The table lists the change in volume per atom and substitution energy of 13 point defects in crystals that contain phosphorus, which we calculate with SevenNet-0 in SevenNet 0.13.0.

| crystal | crystal structure | defect | change in volume (%) | substitution energy (eV) |
|---|---|---|---|---|
| Th3YP8 | Pm | Se-doped, cell of 24 atoms | 2.314 | −1.332 |
| AlGa2In2P5 | R3m | Hf-doped, cell of 30 atoms | −0.170 | −0.570 |
| Ga3In3As4P2 | Pm | S-doped, cell of 24 atoms | 0.209 | −0.489 |
| Al5GaAs3P3 | Cm | Se-doped, cell of 24 atoms | −0.137 | −0.442 |
| LaRu4P12 | Im-3 | Ir-doped, cell of 34 atoms | 0.325 | −0.229 |
| In7As6P | R3 | Zn-doped, cell of 28 atoms | −1.713 | −0.148 |
| Al3Ga4As5P2 | R3m | In-doped, cell of 42 atoms | 1.048 | 0.404 |
| AlGaAsP | P3m1 | Si-doped, cell of 32 atoms | −0.440 | 0.563 |
| AlGa2P3 | P3m1 | Si-doped, cell of 24 atoms | −1.025 | 0.593 |
| AlP | zinc blende | Zn-doped, cell of 54 atoms | 0.173 | 0.780 |
| Al4Ga4As5P3 | Pm | Cd-doped, cell of 32 atoms | 1.714 | 0.787 |
| GaAlP2 | P3m1 | Zn-doped, cell of 36 atoms | 0.218 | 0.852 |
| SrPt3P | P4/nmm | K-doped, cell of 30 atoms | 0.069 | 1.905 |

For these crystals, knowing the change in volume per atom tells us little about the substitution energy. The defects are neutral, and their energies refer to atoms exchanged with the pure elements.